The table lists effective hole mass and formation energy for 15 crystals of space group R3m that contain phosphorus, calculated with PBEsol in the unnamed code. Unlike the other columns, mean atomic mass follows directly from the formula.

| crystal | mean atomic mass (u) | hole mass (mₑ) | formation energy (eV/atom) |
|---|---|---|---|
| AlIn4P5 | 64.1 | 0.17 | -0.264 |
| Al2In3As2P3 | 64.1 | 0.15 | -0.296 |
| Al3In5P8 | 56.4 | 0.25 | -0.323 |
| AlGa2In2P5 | 55.1 | 0.21 | -0.331 |
| Ga7As5P2 | 66.0 | 0.11 | -0.335 |
| Al4In3As4P3 | 60.4 | 0.20 | -0.336 |
| Ga5As3P2 | 63.5 | 0.13 | -0.343 |
| Al3In2As2P3 | 55.3 | 0.23 | -0.365 |
| Al5SbAs3P | 51.2 | 0.28 | -0.367 |
| Al2GaIn2P5 | 50.8 | 0.24 | -0.368 |
| Ga5AsP4 | 54.7 | 0.19 | -0.384 |
| AlGa4As2P3 | 54.9 | 0.17 | -0.393 |
| Al3GaInP5 | 42.0 | 0.33 | -0.451 |
| Al7As5P2 | 44.7 | 0.28 | -0.472 |
| Al4GaP5 | 33.3 | 0.32 | -0.544 |

Al3GaInP5 has the largest effective hole mass in the table, 0.33 mₑ, and Ga7As5P2 the smallest, 0.11 mₑ. As a rule, the entries with larger effective hole masses show lower mean atomic masses. Al3In5P8 and Ga5AsP4 go against this: Al3In5P8 has the larger effective hole mass (0.25 mₑ against 0.19 mₑ), yet its mean atomic mass is higher, 56.4 u against 54.7 u. Likewise, Al4In3As4P3 has a larger effective hole mass than AlGa4As2P3, with 0.20 mₑ against 0.17 mₑ, but a higher mean atomic mass, with 60.4 u against 54.9 u. 12 entries contain aluminium. Their effective hole mass averages 0.24 mₑ, compared with 0.14 mₑ for the others.